### Computed electron mean free path at 300 K and elastic constant C13 of crystals that contain rhodium

We calculated electron mean free path at 300 K and elastic constant C13 for 15 crystals that contain rhodium. The runs used PBEsol in the unnamed plane-wave code. Results are in the table.

```
crystal                electron mean free path at 300 K (nm)  C13 (GPa)
PtRhRu2 (I4/mmm)                                         5.6      224.3
Pt2RhIr (P3m1)                                           4.6      211.2
TaRh6Mo (P-6m2)                                         10.3      180.4
Ti2Al2Cu2PtRh (P-4m2)                                    2.1      168.2
Al4CuRh5 (P4/mmm)                                       25.4      153.6
HfAlCoRh (P4mm)                                          8.7      148.2
TaAl2Rh (P4/mmm)                                         6.8      140.8
Cu2RhIr (P3m1)                                           6.9      139.6
Al3NiRhRu (P4mm)                                        24.9      128.9
TiAl2Rh (P4/mmm)                                         5.4      120.7
Hf2Al3Rh (R-3m)                                          4.4       95.1
Al2CuRh (P3m1)                                           9.1       93.0
LaGa3Rh (I4mm)                                           4.1       85.8
Al4CuRh (I422)                                           7.0       81.7
In2Rh (I4/mcm)                                           8.5       54.5
```

In this table the elastic constant C13 and the electron mean free path at 300 K show no clear relation.